### Crystals of two elements: elastic constant C33, elastic constant C12, mean nearest-neighbour distance and maximum zone-centre phonon frequency without LO shift

We calculated the elastic constant C33, elastic constant C12, mean nearest-neighbour distance and maximum zone-centre phonon frequency without LO shift of 13 crystals of two elements with PET-OMat-S+D3(BJ) in UPET, and the table summarizes the results.

| crystal | structure | C33 (GPa) | C12 (GPa) | mean nearest-neighbour distance (Å) | max. phonon at Γ, no LO shift (cm⁻¹) |
|---|---|---|---|---|---|
| SnO2 | rutile | 379.4 | 313.1 | 2.08 | 724.4 |
| AlN | wurtzite | 369.0 | 131.3 | 1.89 | 721.5 |
| Sn3N4 | P6_3/m | 243.8 | 103.6 | 2.04 | 755.2 |
| ZnO | wurtzite | 207.7 | 111.1 | 1.99 | 530.0 |
| La2O3 | P-3m1 | 124.8 | 124.6 | 2.43 | 437.6 |
| Mg3P2 | P-3m1 | 106.2 | 54.8 | 2.56 | 353.8 |
| InAs | wurtzite | 105.9 | 41.6 | 2.65 | 208.7 |
| CdTe | wurtzite | 68.5 | 35.1 | 2.82 | 147.6 |
| Bi3Sb5 | R3m | 50.2 | 24.9 | 2.96 | 144.2 |
| HfSe2 | CdI2 type | 49.7 | 27.6 | 2.67 | 220.7 |
| Sb2Se3 | R-3m | 47.0 | 27.7 | 2.84 | 207.9 |
| SiS2 | CdI2 type | 42.0 | 42.4 | 2.30 | 573.6 |
| Bi2S3 | R-3m | 39.1 | 27.0 | 2.78 | 261.6 |

- Crystals with a larger mean nearest-neighbour distance mostly have a lower elastic constant C12, though this is a tendency and not a strict rule.
- Compare SnO2 with ZnO. Although SnO2 has the larger mean nearest-neighbour distance (2.08 Å versus 1.99 Å), its elastic constant C12 of 313.1 GPa is higher than the 111.1 GPa of ZnO.
- Looking at the elastic constant C12 column, the largest value is 313.1 GPa for SnO2 and the smallest is 24.9 GPa for Bi3Sb5.